This table covers 11 crystals of space group C2/m. The columns give densities of states near the Fermi level, calculated with r2SCAN in GPAW. The mean atomic mass is not a calculated result. It follows from the formula.

| crystal | DOS within 0.2 eV of the Fermi level (states/eV per atom) | mean atomic mass (u) |
|---|---|---|
| TaNb3P4 | 0.692 | 73 |
| TiMo7 | 0.475 | 90 |
| HfNb2MoC4 | 0.412 | 64 |
| Nb5C2N3 | 0.411 | 53 |
| Zr2HfTiN4 | 0.366 | 58 |
| TiVN2 | 0.323 | 32 |
| Cd3Ag2Sn | 0.307 | 112 |
| Sc2FeRuO6 | 0.253 | 34 |
| Hf2Ta3C5 | 0.248 | 96 |
| Au3BiSe4 | 0.243 | 139 |
| B2AsN | 0.121 | 28 |

Sorting by mean atomic mass gives no clear order in the density of states near the Fermi level. For the 3 crystals that contain niobium, the density of states near the Fermi level averages 0.505 states/eV per atom. For the remaining crystals it averages 0.292 states/eV per atom. TaNb3P4 has the highest density of states near the Fermi level in the table, 0.692 states/eV per atom. The lowest density of states near the Fermi level belongs to B2AsN, with 0.121 states/eV per atom.